# Formation energy, lattice parameter b and lattice parameter a calculated for crystals of space group Cmmm that contain hydrogen

We calculated the formation energy, lattice parameter b and lattice parameter a of 6 crystals of space group Cmmm that contain hydrogen with PET-OMat-S in UPET 0.3.1. The table gives the values.

```
crystal	formation energy (eV/atom)	b (Å)	a (Å)
ZrNiH2	-0.3355	7.58	6.45
ZrFeH2	-0.2385	7.26	6.50
Zn2NiH4	0.1424	6.39	5.58
ZrCoH2	-0.3088	7.44	6.41
Mg2NiH4	-0.1682	6.40	6.23
Ca2NiH4	-0.4120	7.13	6.99
```

Across the table, the formation energy was generally lower for crystals whose lattice parameter a was larger. The tendency did not hold for ZrFeH2 and ZrNiH2. Although the lattice parameter a of ZrFeH2 was larger (6.50 Å, compared with 6.45 Å), its formation energy came out higher (-0.2385 eV/atom, compared with -0.3355 eV/atom). Of the crystals in the table, Zn2NiH4 had the highest formation energy, at 0.1424 eV/atom, and Ca2NiH4 the lowest formation energy, at -0.4120 eV/atom.